The table holds 8 crystals of three elements. It lists their volume per atom and density. UPET 0.3.1 was used to compute these with PET-MAD-S 1.6. Mean atomic mass is taken from the formula. It is not part of the computed results.

| crystal | volume per atom (Å³) | mean atomic mass (u) | density (g/cm³) |
|---|---|---|---|
| AlBiO3 (R3m) | 11.161 | 56.79 | 8.449 |
| LiGa2Ru (Heusler) | 13.518 | 61.86 | 7.599 |
| MgAuPd2 (P4_2/mmc) | 16.021 | 108.53 | 11.248 |
| TiAl2Ag (P-6m2) | 16.305 | 52.43 | 5.339 |
| Al5Ga3As8 (P3m1) | 22.906 | 58.97 | 4.274 |
| Si4GeSn3 (Pm) | 25.803 | 67.64 | 4.353 |
| La2Br3Cl3 (P-6) | 29.012 | 77.99 | 4.464 |
| KHgCl3 (cubic perovskite) | 29.222 | 69.21 | 3.933 |

- The volume per atom mostly falls as the density grows. A few crystals may break this pattern.
- La2Br3Cl3 and Al5Ga3As8 go against this tendency. La2Br3Cl3 has the higher density, 4.464 g/cm³ against 4.274 g/cm³. Yet its volume per atom is larger, 29.012 Å³ against 22.906 Å³.
- The larger volume per atom of La2Br3Cl3 would lower its density. The heavier atoms of La2Br3Cl3 raise it more. Their mean mass is 77.99 u, compared with 58.97 u for Al5Ga3As8. Since density is mean atomic mass over volume per atom, La2Br3Cl3 ends up denser than Al5Ga3As8.